The table below lists 12 crystals that contain chlorine with their density, band gap and mean nearest-neighbour distance, all calculated with PBE in VASP.

```
crystal,density (g/cm³),band gap (eV),mean nearest-neighbour distance (Å)
KNaCl2 (R-3m),2.0,5.0,2.97
MgCuAsCl (I-4m2),4.0,0.0,2.58
Ca6AsPCl6 (P4/mmm),2.4,1.8,2.86
Li10PNCl4 (Pm),1.6,1.3,2.26
BaHfNCl (R3m),7.4,0.2,2.53
Hg3S2Cl2 (I2_13),6.3,1.9,2.59
PbBrCl (P4/nmm),5.6,2.7,3.12
Cs2NaYCl6 (Fm-3m),3.0,5.1,2.90
Cs4TaBiCl12 (P-3m1),3.3,1.4,2.76
AuTe2Cl (Cmcm),7.2,0.0,2.85
Ag10P2S8I3Cl (Cm),5.2,1.2,2.39
K3BrCl2 (P-3m1),2.5,4.5,3.33
```

There is a tendency for the band gap to be larger where the mean nearest-neighbour distance is larger. An exception to this is AuTe2Cl compared with Li10PNCl4. Its mean nearest-neighbour distance is larger (2.85 Å against 2.26 Å), and still its band gap (0.0 eV) is smaller than that of Li10PNCl4 (1.3 eV). The same happens with MgCuAsCl and Ag10P2S8I3Cl. Although MgCuAsCl has the larger mean nearest-neighbour distance, 2.58 Å against 2.39 Å, its band gap of 0.0 eV is smaller than that of Ag10P2S8I3Cl, which is 1.2 eV. Band gaps from PBE usually fall short of the measured ones. With PBE, volumes are usually slightly overestimated compared with measurements, so densities are slightly too low. Not all of these crystals are necessarily possible to make, and calculations like these cannot decide that. Some exist only on paper.